In what follows, 9 crystals of four elements are compared by their Young's modulus, mean nearest-neighbour distance and Debye temperature, all calculated with SevenNet-l3i5+D3(BJ) in SevenNet.

| crystal | Young's modulus (GPa) | mean nearest-neighbour distance (Å) | elastic Debye temperature (K) |
|---|---|---|---|
| Ba2Zr2Ti3O12 (R-3) | 152 | 2.0133 | 469 |
| MgZn4CdO6 (Cm) | 91 | 1.9967 | 357 |
| Si4GeSnN8 (Pm) | 197 | 1.7639 | 620 |
| NaSn2BiO6 (P4/mmm) | 186 | 2.1763 | 447 |
| Li2CdGeSe4 (I-42m) | 32 | 2.4404 | 190 |
| AlGaBi2O6 (R3) | 175 | 2.0059 | 409 |
| Mg4Si3GeN8 (P1) | 245 | 1.8331 | 787 |
| Li2SbOF5 (P3_1) | 85 | 1.9346 | 426 |
| Sc2GaInO6 (R3) | 185 | 2.0307 | 534 |

As a rule, the Debye temperature tends to be higher where the Young's modulus is higher. An exception appears with MgZn4CdO6 and Li2SbOF5. Although MgZn4CdO6 has the higher Young's modulus (91 GPa against 85 GPa), its Debye temperature of 357 K is lower than the 426 K of Li2SbOF5.